### Reading a table of crystals that contain lithium: band gaps

The band gaps of 8 crystals that contain lithium appear in the table that follows. They come from calculations with PBE0, carried out in VASP. It should be borne in mind that the atomic positions and cell shapes come from a prior relaxation with r2SCAN. The mean atomic mass is simply worked out from the formula, and so stands apart from the calculated values.

```
crystal	band gap (eV)	mean atomic mass (u)
LiAlS2 (P6_3/mmc)	3.580	24.51
LiAlSe2 (R3m)	2.391	47.97
LiV4BiO12 (P-1)	3.407	33.98
LiAgO (half-Heusler)	0.818	43.60
Li7SbO6 (R3)	6.410	19.02
Li7NbO6 (R3)	6.139	16.96
Li3ScCl4F2 (I4/mmm)	6.532	24.56
Li2GaInS4 (I-42m)	3.848	40.83
```

At one end of the range of band gaps stands Li3ScCl4F2, with 6.532 eV. At the other end is LiAgO, with 0.818 eV. As a general tendency, where the band gap is larger, the mean atomic mass is lower. This does not hold for every pair. Although the band gap of Li3ScCl4F2 (6.532 eV) is larger than that of Li7NbO6 (6.139 eV), the mean atomic mass of Li3ScCl4F2 is higher: 24.56 u against 16.96 u.